**The volume per atom and net spin moment per atom of crystals that contain lithium from calculation**

The table that follows gives calculated values of volume per atom and net spin moment per atom for 6 crystals that contain lithium. All calculations were run in VASP with PBE+U.

\begin{tabular}{lrrr}
\hline
crystal & structure & volume per atom (Å³) & net moment per atom (μB) \\
\hline
Na8Li6Fe2O9 & P1 & 12.4 & 0.320 \\
Li2V3GaO8 & P2/c & 10.7 & 0.286 \\
LiGdMo2O8 & P2/c & 12.8 & 0.583 \\
Li4Cr3CoO8 & P2 & 8.9 & 0.188 \\
K2LiV3F12 & R-3m & 16.0 & 0.333 \\
Li3TiNi3O8 & C2/c & 9.4 & 0.200 \\
\hline
\end{tabular}

At the upper end of the net spin moment per atom values stands LiGdMo2O8 with 0.583 μB. The lower end is held by Li4Cr3CoO8, with 0.188 μB. Where the volume per atom is larger, the net spin moment per atom is usually larger too. A comparison of K2LiV3F12 with LiGdMo2O8 runs the other way. With 16.0 Å³ against 12.8 Å³, the volume per atom of K2LiV3F12 is larger, while its net spin moment per atom, 0.333 μB against 0.583 μB, is smaller.